This table lists the surface energy, electron affinity, ionisation energy and band gap of 12 films that contain indium, as calculated with PBE in SIESTA.

| crystal | crystal structure | film | surface energy (J/m²) | electron affinity (eV) | ionisation energy (eV) | band gap (eV) |
|---|---|---|---|---|---|---|
| GaIn3As4(11-20) | R3m | 6.5 Å | 0.5 | 4.3 | 4.899 | 0.56 |
| GaInSb2(11-20) | R3m | 9.1 Å | 0.4 | 3.7 | 4.464 | 0.72 |
| AlIn2SbAs2(11-20) | P3m1 | 8.7 Å | 0.4 | 3.7 | 4.809 | 1.08 |
| GaIn4Sb5(010) | Cm | 7.0 Å | 0.4 | 4.2 | 4.489 | 0.33 |
| Al2InN3(11-20) | P3m1 | 4.9 Å | 1.8 | 4.1 | 4.876 | 0.79 |
| AlGaIn3Sb3N2(010) | Cm | 8.0 Å | 0.2 | 4.1 | 4.503 | 0.40 |
| In2SbP(11-20) | R3m | 6.7 Å | 0.4 | 4.3 | 4.763 | 0.46 |
| GaInO3(0001) | R-3 | 4.8 Å | 1.2 | 3.9 | 5.209 | 1.29 |
| InN(110) | zinc blende | 14.1 Å | 1.3 | 4.8 | 5.136 | 0.35 |
| GaInN2(010) | Cm | 8.5 Å | 1.3 | 4.6 | 5.335 | 0.75 |
| In3Sb2As(100) | I-4m2 | 6.9 Å | 0.4 | 4.1 | 4.524 | 0.40 |
| In2AsP(11-20) | R3m | 4.3 Å | 0.4 | 3.4 | 5.147 | 1.78 |

Surface energy and ionisation energy tend to rise together here: a higher ionisation energy mostly comes with a higher surface energy. GaInO3(0001) and Al2InN3(11-20) go against this tendency. The ionisation energy of GaInO3(0001) is higher (5.209 eV against 4.876 eV), but its surface energy is lower (1.2 J/m² against 1.8 J/m²). The highest ionisation energy in the table belongs to GaInN2(010) (5.335 eV), the lowest to GaInSb2(11-20) (4.464 eV).